**Surface energy and mean nearest-neighbour distance of films that contain aluminium**

We calculated the surface energy and mean nearest-neighbour distance of 16 films that contain aluminium with SevenNet-l3i5, using SevenNet 0.13.0. The results are listed below.

| crystal | crystal structure | film | surface energy (J/m²) | mean nearest-neighbour distance (Å) |
|---|---|---|---|---|
| YAlO3(11-20) | R-3c | 5.3 Å | 1.1 | 1.93 |
| Al2Ga3AsP4(11-20) | R3m | 5.9 Å | 0.8 | 2.36 |
| Al2AsP(11-20) | R3m | 6.0 Å | 0.8 | 2.38 |
| AlFe3(110) | Fm-3m | 4.1 Å | 1.9 | 2.40 |
| VAlCoCu(110) | P4mm | 3.9 Å | 2.0 | 2.44 |
| TiNbAl2Ru4(10-10) | R-3m | 3.7 Å | 2.5 | 2.46 |
| Al2CoRu(110) | Heusler | 6.2 Å | 2.1 | 2.47 |
| AlNi(110) | CsCl type | 8.0 Å | 1.5 | 2.47 |
| Al4CoNiRu2(100) | I4/mmm | 6.2 Å | 1.9 | 2.47 |
| AlGaIn2As4(010) | Cm | 6.2 Å | 0.5 | 2.52 |
| Al2CuRu(110) | P4/mmm | 6.4 Å | 1.7 | 2.54 |
| NbAlRu2(110) | Heusler | 6.4 Å | 2.3 | 2.60 |
| HfAlPd(110) | half-Heusler | 6.5 Å | 1.4 | 2.61 |
| AlCuTe2(11-20) | R-3m | 5.9 Å | 0.5 | 2.67 |
| TaAl(110) | P4/mmm | 7.9 Å | 2.0 | 2.83 |
| LaYAl6(11-20) | P-6m2 | 6.4 Å | 0.9 | 2.84 |

Averaged over the 3 crystals that contain arsenic, the surface energy is 0.7 J/m². For the rest it is 1.7 J/m². In this table the surface energy and the mean nearest-neighbour distance show no clear relation.